This table collects the defect formation energy and outward shift of the neighbours of 7 point defects in crystals that contain nitrogen. The values come from PET-OMAD-S calculations carried out in UPET 0.3.1.

```json
[
  {"crystal": "Si3Ge3N8", "crystal structure": "P-6", "defect": "Si-on-Ge antisite, cell of 28 atoms", "defect formation energy (eV)": -2.4, "mean outward shift of neighbours (Å)": -0.08},
  {"crystal": "Nb5CN4", "crystal structure": "I4/m", "defect": "Nb vacancy (next to 1 C and 5 N), cell of 29 atoms", "defect formation energy (eV)": 1.4, "mean outward shift of neighbours (Å)": 0.01},
  {"crystal": "HfTi5C3N3", "crystal structure": "Pm", "defect": "C vacancy (site 2 of 3), cell of 23 atoms", "defect formation energy (eV)": 1.5, "mean outward shift of neighbours (Å)": 0.06},
  {"crystal": "Hf5C3N2", "crystal structure": "R-3m", "defect": "C vacancy (site 2 of 2), cell of 29 atoms", "defect formation energy (eV)": 1.5, "mean outward shift of neighbours (Å)": 0.10},
  {"crystal": "Hf2CN", "crystal structure": "R-3m", "defect": "C vacancy, cell of 31 atoms", "defect formation energy (eV)": 2.1, "mean outward shift of neighbours (Å)": 0.05},
  {"crystal": "Ta2VN3", "crystal structure": "P3", "defect": "V vacancy (6-fold site), cell of 35 atoms", "defect formation energy (eV)": 3.4, "mean outward shift of neighbours (Å)": 0.09},
  {"crystal": "Al8C3N4", "crystal structure": "R-3m", "defect": "Al-on-C antisite (6-fold site), cell of 45 atoms", "defect formation energy (eV)": 5.8, "mean outward shift of neighbours (Å)": 0.27}
]
```

The outward shift of the neighbours ranges from -0.08 Å for the Si-on-Ge antisite in Si3Ge3N8 to 0.27 Å for the Al-on-C antisite in Al8C3N4. Crystals with a larger outward shift of the neighbours tend to have a higher defect formation energy as well. The C vacancy in Hf5C3N2 and the C vacancy in Hf2CN depart from this. The C vacancy in Hf5C3N2 has the larger outward shift of the neighbours (0.10 Å against 0.05 Å), yet its defect formation energy is lower (1.5 eV against 2.1 eV). The defects are neutral. Their energies refer to atoms exchanged with the pure elements.